### Crystals of space group P3m1 that contain nitrogen: calculated Debye temperature and elastic constant C12

Listed below are Debye temperature and elastic constant C12 for 14 crystals of space group P3m1 that contain nitrogen. None of the values is measured, since all come from MACE-MPA-0 calculations in MACE 0.3.16.

| crystal | elastic Debye temperature (K) | C12 (GPa) |
|---|---|---|
| ZrWN | 271.4 | 129.34 |
| In6As5N | 207.5 | 48.62 |
| NbVCN | 619.1 | 205.00 |
| Zr3Al2MoN2 | 455.1 | 79.33 |
| YAlAsN | 247.7 | 85.72 |
| InBAsN | 286.9 | 37.72 |
| ScAlInN3 | 649.7 | 145.14 |
| Hf2Nb3VN6 | 461.1 | 191.21 |
| ZrCrSiN3 | 574.4 | 182.32 |
| Al3P2N | 509.6 | 68.20 |
| HgSiSbN | 155.9 | 47.17 |
| HgSiPN | 266.0 | 76.69 |
| ScAlN2 | 601.6 | 121.00 |
| HfV2CN2 | 594.9 | 175.72 |

Crystals with a higher elastic constant C12 tend to have a higher Debye temperature. One exception concerns ZrWN and Al3P2N. Of the two, ZrWN has the higher elastic constant C12, at 129.34 GPa compared with 68.20 GPa. Its Debye temperature of 271.4 K is nevertheless lower than the 509.6 K found for Al3P2N. Hf2Nb3VN6 likewise breaks the pattern relative to ScAlN2. It has the higher elastic constant C12 of the two, 191.21 GPa compared with 121.00 GPa. Its Debye temperature is nonetheless lower, 461.1 K compared with 601.6 K. Of the crystals listed, NbVCN has the highest elastic constant C12, at 205.00 GPa. The lowest elastic constant C12 belongs to InBAsN, at 37.72 GPa.